### Table of densities for crystals that contain oxygen

The densities in this table belong to 9 crystals that contain oxygen and result from calculations with MACE-MPA-0 in MACE. You do not need a calculation for the mean atomic mass, since the formula already gives it.

| crystal | density (g/cm³) | mean atomic mass (u) |
|---|---|---|
| MgZn2O3 (Imm2) | 4.562 | 34 |
| HfGa4Si2GeO14 (Cm) | 5.179 | 37 |
| Sr2MoO4 (I4/mmm) | 5.378 | 48 |
| InAgMo2O8 (I-4) | 5.788 | 45 |
| SrSnO3 (R-3c) | 6.145 | 51 |
| Ba2ZnSeO6 (Fm-3m) | 6.409 | 52 |
| LuAlO3 (Cm) | 6.942 | 50 |
| Ta2CoO6 (P4_2/mnm) | 8.067 | 57 |
| CoCuIr4O8 (F-43m) | 10.309 | 73 |

Sort the table by density, and the mean atomic mass mostly increases along with it. The tendency breaks for InAgMo2O8 and Sr2MoO4. With 5.788 g/cm³ against 5.378 g/cm³, the density of InAgMo2O8 is higher, yet its mean atomic mass (45 u) is lower than that of Sr2MoO4 (48 u). Sr2MoO4 has the heavier atoms but a lower density than InAgMo2O8. The reason is the volume per atom, which is 14.79 Å³ for Sr2MoO4 and 12.97 Å³ for InAgMo2O8. CoCuIr4O8 has the highest density in the table, 10.309 g/cm³, and MgZn2O3 has the lowest, 4.562 g/cm³.